Calculated band gap and mean nearest-neighbour distance of crystals that contain sulfur

For 10 crystals that contain sulfur, the table gives band gap and mean nearest-neighbour distance as calculated with PBEsol in GPAW. The mean atomic mass needs no calculation beyond the formula. As a rule, PBEsol underestimates band gaps relative to measurement.

<table>
<tr><th>crystal</th><th>structure</th><th>mean atomic mass (u)</th><th>band gap (eV)</th><th>mean nearest-neighbour distance (Å)</th></tr>
<tr><td>CdHgTeS</td><td>Pmm2</td><td>118.16</td><td>0.00</td><td>2.6218</td></tr>
<tr><td>PdSbS</td><td>P2_13</td><td>86.75</td><td>0.00</td><td>2.5120</td></tr>
<tr><td>Cu2HgSnS4</td><td>I-4</td><td>71.83</td><td>0.00</td><td>2.3340</td></tr>
<tr><td>ZrCu2PbS4</td><td>Pm</td><td>69.22</td><td>0.27</td><td>2.3676</td></tr>
<tr><td>Ga2Cd2BiSbS8</td><td>C2</td><td>67.96</td><td>0.90</td><td>2.3930</td></tr>
<tr><td>MgIn4CuS8</td><td>F-43m</td><td>57.40</td><td>0.00</td><td>2.4355</td></tr>
<tr><td>Cu3SbS4</td><td>P1</td><td>55.08</td><td>0.00</td><td>2.2833</td></tr>
<tr><td>KMnAgS2</td><td>I-4m2</td><td>53.21</td><td>0.65</td><td>2.6900</td></tr>
<tr><td>MgAl2Se2S2</td><td>I4_1md</td><td>42.90</td><td>1.73</td><td>2.4616</td></tr>
<tr><td>CaAl2S4</td><td>spinel</td><td>31.75</td><td>2.39</td><td>2.4780</td></tr>
</table>

Mean atomic mass and band gap tend to move in opposite directions, a higher mean atomic mass mostly paired with a smaller band gap. Compare ZrCu2PbS4 with Cu3SbS4: mean atomic mass 69.22 u against 55.08 u, band gap 0.27 eV against 0.00 eV. The mean atomic mass of ZrCu2PbS4 is higher, and still its band gap is larger. For the 4 crystals that contain copper, the mean band gap is 0.07 eV. For the rest it is 0.95 eV.